### The elastic constant C12 and mean nearest-neighbour distance of crystals that contain zinc

Using LAMMPS at the Stillinger-Weber level, we obtain the elastic constant C12 and mean nearest-neighbour distance for 18 crystals that contain zinc. The table below summarizes them.

| crystal | structure | C12 (GPa) | mean nearest-neighbour distance (Å) |
|---|---|---|---|
| Zn5CdTeS5 | P3m1 | 86.2 | 2.3911 |
| Zn4CdTe2S3 | R3m | 76.8 | 2.4275 |
| Zn3HgSeS3 | R3m | 66.6 | 2.3968 |
| Zn6SeS5 | P-4m2 | 58.5 | 2.3563 |
| Zn3Cd2HgS6 | P3m1 | 57.2 | 2.3998 |
| Zn4TeSe2S | P-42m | 56.1 | 2.4395 |
| Zn2Hg4Te3S3 | P3m1 | 53.7 | 2.5607 |
| Zn2Hg2TeSe2S | R3m | 51.6 | 2.5098 |
| Zn4Cd4SeS7 | P3m1 | 48.9 | 2.4150 |
| Zn2Cd4TeS5 | P3m1 | 48.7 | 2.4630 |
| Zn3Cd2Se4S | R3m | 43.5 | 2.4563 |
| ZnCdSeS | R3m | 41.1 | 2.4268 |
| Zn3CdTe2Se2 | P-4m2 | 39.2 | 2.5610 |
| Zn5CdTe5Se | P3m1 | 39.1 | 2.6098 |
| Zn2Cd2Te3Se | P3m1 | 37.0 | 2.6286 |
| ZnCdHgTe3 | P3m1 | 35.7 | 2.7147 |
| ZnCd5Se4S2 | R3 | 35.7 | 2.4978 |
| ZnCd3Te3Se | R3m | 34.0 | 2.6217 |

- Among these crystals, Zn5CdTeS5 has the highest elastic constant C12, 86.2 GPa, and ZnCd3Te3Se the lowest, 34.0 GPa.
- As a rule, though not without exception, the crystals with the larger mean nearest-neighbour distance show the lower elastic constant C12.
- Compare Zn2Hg4Te3S3 with ZnCdSeS. The mean nearest-neighbour distance of Zn2Hg4Te3S3 is larger (2.5607 Å against 2.4268 Å), while its elastic constant C12 is higher (53.7 GPa against 41.1 GPa).
- The 13 crystals that contain sulfur have a mean elastic constant C12 of 55.7 GPa, the others one of 37.0 GPa.
- Consider Zn5CdTeS5 and Zn3Cd2HgS6. Their mean nearest-neighbour distance nearly coincides at 2.3911 Å and 2.3998 Å, while the elastic constant C12 takes the distinct values 86.2 GPa and 57.2 GPa.